For 14 crystals that contain titanium, the transverse speed of sound, maximum zone-centre phonon frequency without LO shift and elastic constant C11 have been calculated with PBEsol, using VASP. The results are collected in the table below.

| crystal | transverse speed of sound (km/s) | max. phonon at Γ, no LO shift (cm⁻¹) | C11 (GPa) |
|---|---|---|---|
| LiTiO2 (I4_1/amd) | 5.666 | 516 | 474.94 |
| TiCo6Mo (P-6m2) | 3.847 | 317 | 460.72 |
| TiRu2Mo (P4/mmm) | 3.321 | 284 | 447.34 |
| Ti2AlCuO6 (R3) | 4.116 | 709 | 353.86 |
| Mg2TiGeO6 (R3) | 4.523 | 694 | 333.73 |
| Ti2PtW (P4/mmm) | 2.596 | 284 | 321.63 |
| Ti3Co3Si2Ge (P-62m) | 3.960 | 439 | 315.56 |
| TiTaMo2 (Heusler) | 2.102 | 269 | 308.27 |
| CdTiO3 (R3c) | 3.244 | 772 | 298.67 |
| TiSO (P2_13) | 3.867 | 572 | 242.84 |
| Li2TiWO6 (R3) | 2.878 | 824 | 231.76 |
| Ti3Ni2 (P-3m1) | 2.353 | 262 | 187.01 |
| YTi2S4I (P4/mmm) | 2.885 | 380 | 172.94 |
| HfTiS4 (I-4) | 1.422 | 412 | 20.10 |

A higher transverse speed of sound is, for the most part, accompanied by a higher elastic constant C11. The comparison of TiSO with Ti2PtW runs against this tendency. Although the transverse speed of sound of TiSO is higher, at 3.867 km/s compared with 2.596 km/s, its elastic constant C11 of 242.84 GPa is lower than the 321.63 GPa of Ti2PtW. Of the crystals in the table, LiTiO2 has the highest transverse speed of sound, at 5.666 km/s, and HfTiS4 the lowest, at 1.422 km/s. Averaged over the 6 crystals that contain oxygen, the transverse speed of sound is 4.049 km/s. For the remaining crystals the mean is 2.811 km/s. Although the transverse speed of sound of TiCo6Mo (3.847 km/s) is close to that of TiSO (3.867 km/s), their elastic constants C11 differ markedly, at 460.72 GPa and 242.84 GPa.